### Tin vacancies and their maximum shift of a host atom and outward shift of the neighbours

We calculated the maximum shift of a host atom and outward shift of the neighbours of 17 tin vacancies at the GFN1-xTB level with tblite 0.8.0. The values are listed in the table below.

```
crystal    crystal structure                                                defect  max. shift of a host atom (Å)  mean outward shift of neighbours (Å)
Si4SnC5                I-4m2                          Sn vacancy, cell of 49 atoms                           0.09                                   0.0
SiSn5                  P-3m1            Sn vacancy (site 5 of 5), cell of 35 atoms                           0.88                                  -0.9
Ge8Sn3C                   Pm  Sn vacancy (next to 2 Ge and 2 Sn), cell of 23 atoms                           1.96                                  -0.7
GeSn             zinc blende                          Sn vacancy, cell of 31 atoms                           0.44                                  -0.4
Ge2Sn3                  R-3m           Sn vacancy (next to 4 Sn), cell of 29 atoms                           0.89                                  -0.9
Ge3Sn                  P-4m2                          Sn vacancy, cell of 31 atoms                           0.28                                  -0.3
Si5Sn3                  P3m1  Sn vacancy (next to 1 Si and 3 Sn), cell of 31 atoms                           0.66                                  -0.4
Ge7Sn                   P3m1                          Sn vacancy, cell of 31 atoms                           0.42                                  -0.3
Si3Ge5Sn2              I-4m2                          Sn vacancy, cell of 29 atoms                           0.30                                  -0.3
SiSn9                    R3m            Sn vacancy (site 7 of 9), cell of 29 atoms                           0.89                                  -0.8
Si3GeSn2                P3m1            Sn vacancy (site 2 of 2), cell of 23 atoms                           0.69                                  -0.4
Si5Sn                   P2/m                          Sn vacancy, cell of 23 atoms                           1.25                                  -0.6
SiGeSn2                 P3m1  Sn vacancy (next to 1 Ge and 3 Sn), cell of 31 atoms                           0.77                                  -0.7
Ge5Sn                   P3m1                          Sn vacancy, cell of 23 atoms                           0.33                                  -0.2
SiGe5Sn2                P3m1           Sn vacancy (next to 4 Ge), cell of 31 atoms                           0.36                                  -0.2
SiGe6Sn3                 R3m            Sn vacancy (site 3 of 3), cell of 29 atoms                           0.37                                  -0.3
Si4Sn                     Cm            Sn vacancy (site 1 of 2), cell of 29 atoms                           0.82                                  -0.7
```

As a rule, though not in every case, the maximum shift of a host atom is smaller for crystals whose outward shift of the neighbours is larger. The Sn vacancy in Ge8Sn3C and the Sn vacancy in SiSn5 provide a counterexample. The outward shift of the neighbours of the Sn vacancy in Ge8Sn3C is larger (-0.7 Å against -0.9 Å), but the maximum shift of a host atom of the Sn vacancy in Ge8Sn3C is larger (1.96 Å against 0.88 Å). The values of maximum shift of a host atom span the interval between 0.09 Å, for the Sn vacancy in Si4SnC5, and 1.96 Å, for the Sn vacancy in Ge8Sn3C.